# Table of minimum optical phonon frequencies for crystals of space group C2/m

Using MACE with MACE-MPA-0, we calculated the minimum optical phonon frequencies of 6 crystals of space group C2/m. The table summarises these values. The mean atomic mass follows from the formula and does not depend on the calculations.

```
crystal     mean atomic mass (u)  min. optical phonon at Γ (cm⁻¹)
SnPb4Te5                   158.6                               31
SrHfNi4Si4                  61.3                               76
SiGe2SnO8                   35.0                              149
Sr2HfRuO6                   55.1                               56
La2MnAlO6                   45.6                               25
Zn6HgO7                     50.3                               14
```

For the minimum optical phonon frequency, the two extremes are SiGe2SnO8, at 149 cm⁻¹, and Zn6HgO7, at 14 cm⁻¹. The mean atomic mass does not follow the minimum optical phonon frequency in any clear way across this table.

Whether every one of these crystals can be made is not something these calculations can answer. Some exist only as calculated structures.